Calculated band gap, work function, mean nearest-neighbour distance and surface energy for films with (001) faces

Each of the 12 films with (001) faces in the table was calculated with r2SCAN+rVV10 in the unnamed code, and the table gives the resulting band gap, work function, mean nearest-neighbour distance and surface energy.

| crystal | crystal structure | film | band gap (eV) | work function (eV) | mean nearest-neighbour distance (Å) | surface energy (J/m²) |
|---|---|---|---|---|---|---|
| NiSn(001) | Pnma | 8.7 Å | 0.0 | 4.386 | 2.52 | 1.4 |
| SbO2(001) | C2/c | 11.8 Å | 0.0 | 5.290 | 1.96 | 1.6 |
| YP5(001) | P2_1/m | 15.5 Å | 0.0 | 3.905 | 2.29 | 1.7 |
| NiSi(001) | Pnma | 11.0 Å | 0.0 | 4.545 | 2.26 | 2.3 |
| Ga4Ni3(001) | C2/m | 9.1 Å | 0.0 | 4.562 | 2.37 | 1.5 |
| Sr2FeO3(001) | Immm | 12.4 Å | 0.0 | 1.357 | 2.16 | 0.9 |
| Cu(001) | fcc | 19.6 Å | 0.0 | 4.627 | 2.50 | 2.1 |
| ThSb(001) | rock salt | 12.6 Å | 0.0 | 3.541 | 3.15 | 0.8 |
| ZrAg(001) | P4/nmm | 6.5 Å | 0.0 | 4.039 | 2.87 | 2.8 |
| NiPdSiGe(001) | P2_1/m | 6.0 Å | 0.0 | 4.641 | 2.34 | 1.6 |
| ZrRuP(001) | Pnma | 10.9 Å | 0.0 | 3.497 | 2.48 | 2.7 |
| Hf2Cd(001) | I4/mmm | 13.7 Å | 0.0 | 4.353 | 3.05 | 2.9 |

Sorting the crystals by surface energy does not bring any clear order into their mean nearest-neighbour distances. The highest surface energy in the table belongs to Hf2Cd(001) (2.9 J/m²), the lowest to ThSb(001) (0.8 J/m²).